We calculated the mean nearest-neighbour distance and formation energy of 11 crystals of space group P3m1 with PBEsol, using GPAW, and the results are collected in the table. Unlike the other columns, the mean atomic mass needs no calculation beyond the chemical formula.

| crystal | mean nearest-neighbour distance (Å) | mean atomic mass (u) | formation energy (eV/atom) |
|---|---|---|---|
| Si5Pb3C4 | 2.068 | 67.51 | 0.72 |
| TiTaVC3 | 2.136 | 52.63 | −0.69 |
| Zn7HgTe2S6 | 2.366 | 69.11 | −0.59 |
| Fe6Si3Ge2Sn | 2.389 | 56.94 | −0.27 |
| Li2Al2P2IBr | 2.397 | 42.07 | −0.19 |
| Si5Sn6C | 2.457 | 72.06 | 0.48 |
| CoIr | 2.503 | 125.58 | 0.08 |
| Cd3HgSeS3 | 2.539 | 89.12 | −0.51 |
| Tl2Pt4P3I3 | 2.543 | 138.56 | −0.27 |
| Al2In4Sb3P3 | 2.561 | 80.95 | −0.15 |
| Zn3Pb3Se5S | 2.590 | 103.72 | −0.46 |

The mean nearest-neighbour distance and the mean atomic mass tend to move together. A larger mean nearest-neighbour distance usually comes with a higher mean atomic mass, but not in every case. One exception is Li2Al2P2IBr compared with Si5Pb3C4. Although the mean nearest-neighbour distance of Li2Al2P2IBr is larger, at 2.397 Å against 2.068 Å, its mean atomic mass of 42.07 u is lower than the 67.51 u of Si5Pb3C4. A close match in mean nearest-neighbour distance does not guarantee one in mean atomic mass. Tl2Pt4P3I3 and Al2In4Sb3P3, at 2.543 Å and 2.561 Å, have mean atomic masses of 138.56 u and 80.95 u. No crystal in the table exceeds Zn3Pb3Se5S in mean nearest-neighbour distance, which reaches 2.590 Å there, and none falls below Si5Pb3C4, at 2.068 Å.

Whether all of these crystals can be made is not something such calculations reveal. Some of them exist only on paper.